Table of calculated minimum optical phonon frequency, Poisson's ratio and volume per atom for crystals that contain cadmium

The table below lists the minimum optical phonon frequency, Poisson's ratio and volume per atom of 21 crystals that contain cadmium, calculated at the Stillinger-Weber level with LAMMPS 22 Jul 2025.

<table>
<tr><th>crystal</th><th>structure</th><th>min. optical phonon at Γ (cm⁻¹)</th><th>Poisson's ratio</th><th>volume per atom (Å³)</th></tr>
<tr><td>ZnCd2Hg2S5</td><td>Imm2</td><td>44.24</td><td>0.3148</td><td>23.832</td></tr>
<tr><td>CdHg2Se3</td><td>Imm2</td><td>58.39</td><td>0.3119</td><td>27.992</td></tr>
<tr><td>Zn5Cd2S7</td><td>R3m</td><td>36.24</td><td>0.3226</td><td>21.129</td></tr>
<tr><td>CdHgTeS</td><td>Pmm2</td><td>78.54</td><td>0.3147</td><td>29.068</td></tr>
<tr><td>ZnCd2Hg2Te5</td><td>Imm2</td><td>32.05</td><td>0.3266</td><td>32.659</td></tr>
<tr><td>ZnCd3Se4</td><td>Pm</td><td>72.78</td><td>0.2682</td><td>26.379</td></tr>
<tr><td>Cd5HgTe3S3</td><td>P3m1</td><td>28.36</td><td>0.2912</td><td>29.128</td></tr>
<tr><td>ZnCd4Te5</td><td>R3m</td><td>28.42</td><td>0.3072</td><td>32.733</td></tr>
<tr><td>Cd3TeSeS</td><td>Cm</td><td>77.53</td><td>0.2652</td><td>28.607</td></tr>
<tr><td>Cd2Hg2Te3Se</td><td>P3m1</td><td>31.45</td><td>0.3212</td><td>32.387</td></tr>
<tr><td>Zn2Cd4SeS5</td><td>P3m1</td><td>41.03</td><td>0.2776</td><td>23.395</td></tr>
<tr><td>Zn3Cd2Te5</td><td>R3m</td><td>28.63</td><td>0.3169</td><td>30.482</td></tr>
<tr><td>Cd8Te7Se</td><td>Pmm2</td><td>49.91</td><td>0.2942</td><td>33.146</td></tr>
<tr><td>Cd8TeSe3S4</td><td>P3m1</td><td>27.86</td><td>0.2516</td><td>26.915</td></tr>
<tr><td>ZnCd2HgS4</td><td>Pm</td><td>77.40</td><td>0.2864</td><td>23.588</td></tr>
<tr><td>Cd2Hg5S7</td><td>R3m</td><td>26.35</td><td>0.3117</td><td>25.050</td></tr>
<tr><td>Cd4HgTe5</td><td>P3m1</td><td>14.31</td><td>0.3082</td><td>33.926</td></tr>
<tr><td>Zn2CdTe2S</td><td>Cm</td><td>72.66</td><td>0.3187</td><td>26.939</td></tr>
<tr><td>Cd5Te4Se</td><td>I-4m2</td><td>41.68</td><td>0.2922</td><td>32.660</td></tr>
<tr><td>HgCdTe2</td><td>R3m</td><td>45.35</td><td>0.3227</td><td>33.840</td></tr>
<tr><td>CdHg2Se2S</td><td>Cmc2_1</td><td>55.01</td><td>0.3082</td><td>26.970</td></tr>
</table>

Within this table, the volume per atom and the minimum optical phonon frequency show no clear relation to each other. With volumes per atom of 26.915 Å³ and 26.939 Å³, Cd8TeSe3S4 and Zn2CdTe2S are nearly alike in this respect, whereas their minimum optical phonon frequencies, 27.86 cm⁻¹ and 72.66 cm⁻¹, are clearly not. Of all entries, CdHgTeS shows the highest minimum optical phonon frequency, 78.54 cm⁻¹, and Cd4HgTe5 the lowest, 14.31 cm⁻¹.